### Calculated band gaps for crystals that contain zinc

Calculations with PBE+D3 in VASP were carried out for 8 crystals that contain zinc. The table lists the resulting band gaps. Before these calculations, all structures were relaxed with PBEsol. The mean atomic mass listed was obtained from the formula of each crystal.

```
crystal	structure	mean atomic mass (u)	band gap (eV)
ZnSiO3	Cm	28.29	1.057
ZnCu	R-3m	64.46	0.000
MgZn2CdO4	Amm2	41.43	0.763
Zn2NCl	Pna2_1	45.05	2.160
ZnSnTeC	R3m	80.93	0.000
Zn3CdO4	P3m1	46.57	0.195
MgZnO2	R-3m	30.42	2.637
Zn5CdS6	P3m1	52.64	1.745
```

A higher mean atomic mass mostly went together with a smaller band gap. Against the tendency, Zn2NCl shows a higher mean atomic mass than ZnSiO3 (45.05 u vs. 28.29 u), while its band gap is larger (2.160 eV vs. 1.057 eV). The tendency likewise did not hold for Zn5CdS6 and MgZn2CdO4. The mean atomic mass of Zn5CdS6 was higher at 52.64 u, compared with 41.43 u for MgZn2CdO4, while its band gap was larger, at 1.745 eV compared with 0.763 eV.